Calculations with PBE in GPAW supply the density and volume per atom of the 14 crystals of space group R3m gathered in the following table. Densities from PBE are usually slightly too low, because the volumes it gives are slightly larger than measured.

| crystal | density (g/cm³) | volume per atom (Å³) |
|---|---|---|
| NbSi2B | 4.8 | 13.9 |
| Bi3Sb5 | 7.6 | 33.8 |
| Tl3Se3N | 7.4 | 27.7 |
| Al2Ga2Sb3As | 4.6 | 28.4 |
| CdPtAs2 | 7.6 | 25.1 |
| Cd2TeSe | 5.5 | 32.7 |
| BaHf3O6 | 9.4 | 13.6 |
| Li2Cd4CuAu | 8.4 | 17.9 |
| ZnPtAs2 | 7.5 | 22.6 |
| Ba3Sr2Al9 | 3.6 | 27.1 |
| AlGa3SbAs3 | 4.8 | 25.3 |
| HgPtAs2 | 8.9 | 25.4 |
| BaSnO2F2 | 5.9 | 15.2 |
| BaCO3 | 4.2 | 15.8 |

With 9.4 g/cm³, BaHf3O6 has the highest density in the table, and Ba3Sr2Al9 has the lowest, at 3.6 g/cm³. No clear connection between the density and the volume per atom appears in these data. In terms of quantities per atom, density is the mean atomic mass divided by the volume per atom. Expressed in u and Å³, this ratio times 1.6605 yields g/cm³. Bi3Sb5 and ZnPtAs2 have nearly the same density (7.6 g/cm³ and 7.5 g/cm³) but clearly different volumes per atom (33.8 Å³ and 22.6 Å³). Splitting the table, the 3 crystals that contain aluminium average 4.3 g/cm³ in density, and the rest 7.0 g/cm³.